The formation energy and lattice parameter a of 14 crystals with the Heusler structure are given below. Each value is a calculated result. The calculations used SevenNet-l3i5 in SevenNet 0.13.0.

```
crystal  formation energy (eV/atom)  a (Å)
Hf2NiRu                      -0.598  6.447
VAlFe2                       -0.471  5.708
VCo2Si                       -0.458  5.675
LiPd2Bi                      -0.444  6.564
FeCo2Si                      -0.405  5.629
AgPd2Sn                      -0.403  6.511
CrCo2Si                      -0.354  5.635
MnCo2Ge                      -0.283  5.735
CrAlFe2                      -0.239  5.670
Ru2SiAs                      -0.224  5.999
NbAlW2                       -0.014  6.390
Ni2OsSi                       0.170  5.798
CdNi2Ru                       0.261  6.046
FeRu2Bi                       0.337  6.349
```

LiPd2Bi has the largest lattice parameter a in the table, at 6.564 Å. FeCo2Si has the smallest, at 5.629 Å. The lattice parameter a and the formation energy seem unrelated in this set. The mean lattice parameter a is 5.668 Å for the 4 crystals that contain cobalt. It is 6.148 Å for the others.